The minimum direct gap and lattice parameter a of 9 crystals of space group F-43m that contain oxygen were determined by r2SCAN calculations in VASP and are presented below.

```
crystal	minimum direct gap (eV)	a (Å)
BeSO4	6.8	7.0581
Be4TeO7	2.4	7.5821
KLaMgWO6	3.1	7.9002
MgHfTiPbO6	2.5	7.9568
BaSrHfTiO6	2.9	8.0951
NaLaHfSnO6	3.6	8.1046
Li6PClO5	6.4	8.1935
BaSrHfPbO6	3.0	8.3901
SiGe6O8	2.9	9.8731
```

Among the crystals considered, SiGe6O8 has the largest lattice parameter a (9.8731 Å), while BeSO4 has the smallest (7.0581 Å). The minimum direct gap and the lattice parameter a do not appear to be correlated in any systematic way for these crystals. It should be borne in mind that such calculations do not indicate whether every crystal listed can be made. Some are known only on paper.